# Computed ionisation energy and band gap for films that contain oxygen

The table below lists the ionisation energy and band gap of 10 films that contain oxygen, calculated with r2SCAN+D3(BJ)-ATM in the unnamed code.

| crystal | crystal structure | film | ionisation energy (eV) | band gap (eV) |
|---|---|---|---|---|
| LaTaO4(010) | P2/c | 17.0 Å | 7.035 | 4.397 |
| RbBrO3(11-20) | R3m | 12.3 Å | 6.889 | 4.548 |
| BaZrO3(100) | I4/mcm | 11.9 Å | 6.178 | 4.041 |
| SrHfO3(100) | Pnma | 8.7 Å | 6.074 | 4.126 |
| LaBiO4(001) | C2/c | 10.3 Å | 5.926 | 1.121 |
| Ta2O5(010) | Cmmm | 13.0 Å | 5.889 | 1.416 |
| MoO2(311) | fluorite | 8.9 Å | 4.897 | 0.842 |
| MgZnO2(11-20) | R-3m | 4.5 Å | 4.536 | 0.481 |
| Li2O(311) | antifluorite | 18.0 Å | 4.324 | 3.108 |
| CuScO2(11-20) | R-3m | 4.8 Å | 4.068 | 2.321 |

The table shows a tendency for the ionisation energy to be higher in crystals whose band gap is larger. The trend does not hold for Li2O(311) and LaBiO4(001). Although the band gap of Li2O(311) is larger, at 3.108 eV compared with 1.121 eV, its ionisation energy is lower: 4.324 eV against 5.926 eV. Among these crystals, LaTaO4(010) has the highest ionisation energy, at 7.035 eV, and CuScO2(11-20) the lowest, at 4.068 eV.